We report the mean nearest-neighbour distance, density and density of states near the Fermi level of 10 crystals of space group P6_3/mmc, calculated at the revPBE level with GPAW.

```
crystal,mean nearest-neighbour distance (Å),density (g/cm³),DOS within 0.2 eV of the Fermi level (states/eV per atom)
NbC,2.1434,6.552,0.47
GaMo2,2.6207,9.290,0.88
Li2Ga,2.6984,2.721,0.36
Ag,2.9525,9.729,0.28
TaC,2.1502,12.009,0.45
Ni2Ge,2.4130,8.669,0.64
TaGe,2.5707,9.317,0.86
Ti2Ga,2.6736,5.537,1.22
ZrAs,2.7187,6.638,0.33
TiC,2.0968,4.041,0.13
```

Values of the density range from 2.721 g/cm³ for Li2Ga to 12.009 g/cm³ for TaC. Within this set, the density shows no evident dependence on the density of states near the Fermi level.